### Computed density, volume per atom and formation energy of crystals that contain antimony

We run SIESTA 5.4.2 with PBEsol on 7 crystals that contain antimony and report their calculated density, volume per atom and formation energy in the table.

| crystal | structure | density (g/cm³) | volume per atom (Å³) | formation energy (eV/atom) |
|---|---|---|---|---|
| InNi2SbO6 | R3 | 6.769 | 11.0 | -1.1889 |
| Ga2In4Sb3As3 | C2 | 5.530 | 29.7 | -0.1563 |
| MnPdSb | I-4m2 | 8.021 | 19.5 | -0.1182 |
| Cu3Pt3SnSb | Pmm2 | 13.664 | 15.4 | -0.1054 |
| Mg4AlSb | R-3m | 2.690 | 25.3 | -0.0769 |
| Cu2Au2SnSb | I4mm | 11.640 | 18.1 | -0.0244 |
| In2BSb3 | I-4m2 | 5.830 | 28.8 | 0.2805 |

Where the volume per atom is larger, the density is usually lower. Cu2Au2SnSb and InNi2SbO6 run against this tendency: Cu2Au2SnSb has the larger volume per atom of the two (18.1 Å³ against 11.0 Å³), yet its density, 11.640 g/cm³, is higher than that of InNi2SbO6, 6.769 g/cm³. Density divides mean atomic mass by volume per atom. For Cu2Au2SnSb the mean atomic mass is 127 u, for InNi2SbO6 it is 45 u, and this heavier mass makes Cu2Au2SnSb the denser of the two even though its volume per atom is larger. Of all entries, Ga2In4Sb3As3 has the largest volume per atom, at 29.7 Å³, and InNi2SbO6 has the smallest, at 11.0 Å³.